The table below gives the lattice parameter a, longitudinal speed of sound and Poisson's ratio of 7 crystals of the CsCl type, as calculated with vdW-DF-cx in SIESTA 5.4.2.

```
crystal  a (Å)  longitudinal speed of sound (km/s)  Poisson's ratio
VMn       2.84                               7.784           0.2879
AlCo      2.84                               7.277           0.2438
VFe       2.85                               6.618           0.3752
MnCo      2.82                               6.542           0.2816
VRu       2.98                               6.266           0.3688
FeRh      2.98                               5.566           0.3301
LuAu      3.48                               3.555           0.3306
```

The lattice parameter a is largest for LuAu (3.48 Å) and smallest for MnCo (2.82 Å). The longitudinal speed of sound and the lattice parameter a broadly run in opposite directions: the crystals with a higher longitudinal speed of sound mostly have a smaller lattice parameter a. Against this tendency, VMn has a higher longitudinal speed of sound than MnCo (7.784 km/s against 6.542 km/s) and still a larger lattice parameter a (2.84 Å against 2.82 Å).